## Band gap on the k-point mesh and maximum atomic spin moment of crystals of space group Cc

This table collects calculated band gap on the k-point mesh and maximum atomic spin moment for 7 crystals of space group Cc, obtained with r2SCAN in VASP. The geometries used here come from an earlier relaxation with PBE+U. Gaps under 0.1 eV are given as zero. The mean atomic mass column is derived from the formula, not from the calculations.

```
crystal     gap on the k-point mesh (eV)  max. spin moment of an atom (μB)  mean atomic mass (u)
Fe3AgF10                             1.5                              4.21                    33
MnP3O9                               1.2                              3.77                    22
Li2NbMn3O8                           1.0                              3.72                    29
MgV4NiO8                             0.4                              1.80                    30
SrCoAgF6                             0.3                              3.21                    41
CoAg4O3                              0.0                              2.56                    67
ZnCdFeF6                             0.0                              3.71                    39
```

The maximum atomic spin moment and the band gap on the k-point mesh tend to rise together across the table. ZnCdFeF6 has a larger maximum atomic spin moment than MgV4NiO8, 3.71 μB against 1.80 μB. Its band gap on the k-point mesh is nevertheless smaller, 0.0 eV against 0.4 eV. The maximum atomic spin moment is almost equal for MnP3O9 and ZnCdFeF6, at 3.77 μB and 3.71 μB. Their band gaps on the k-point mesh differ clearly, at 1.2 eV and 0.0 eV. Of all entries, Fe3AgF10 has the largest maximum atomic spin moment (4.21 μB) and MgV4NiO8 the smallest maximum atomic spin moment (1.80 μB). Crystals that contain oxygen, 4 in number, have a mean maximum atomic spin moment of 2.96 μB, while the rest average 3.71 μB.